## Calculated density of states near the Fermi level and density for crystals of space group I4/mmm

Using the unnamed code and the r2SCAN+SOC method, we computed the density of states near the Fermi level and density for 11 crystals of space group I4/mmm, and the table gathers them in one place.

| crystal | DOS within 0.2 eV of the Fermi level (states/eV per atom) | density (g/cm³) |
|---|---|---|
| Ti4CN2 | 0.6 | 4.99 |
| ZrTi3N4 | 0.4 | 5.91 |
| Zr4CN2 | 0.5 | 6.76 |
| BaAg2Ge2 | 0.4 | 7.20 |
| Cu3Pd | 0.3 | 9.95 |
| W3As4 | 0.5 | 12.45 |
| Hf4CN2 | 0.4 | 13.23 |
| HfTa2C3 | 0.3 | 13.89 |
| Ta8W | 1.2 | 16.94 |
| Au3Pd | 0.3 | 17.35 |
| PdPt3 | 1.6 | 18.94 |

The density of states near the Fermi level does not appear to follow the density in any clear way for this set of crystals.